The calculations cover 7 crystals that contain osmium. They were run with PBE in VASP. The table collects the resulting volumes per atom. Unlike the other columns, the mean atomic mass is not computed. It is taken from the formula. Expect PBE to give slightly large volumes. The densities follow and come out slightly low.

```
crystal  structure  volume per atom (Å³)  mean atomic mass (u)
InOs       WC type                  17.4                152.52
OsI3     ReO3 type                  43.3                142.73
Pd4Os        Pm-3m                  21.2                123.18
OsCl       WC type                  15.2                112.84
NaOs        P4/nmm                  21.0                106.61
OsSi3        Fm-3m                  13.7                 68.62
OsH2            P1                  10.8                 64.08
```

The mean atomic mass and the volume per atom tend to go together. A higher mean atomic mass mostly comes with a larger volume per atom. InOs and Pd4Os do not fit the tendency. InOs has a higher mean atomic mass (152.52 u, against 123.18 u for Pd4Os). Its volume per atom is smaller all the same (17.4 Å³, against 21.2 Å³). The range of the volume per atom runs from 10.8 Å³ for OsH2 to 43.3 Å³ for OsI3.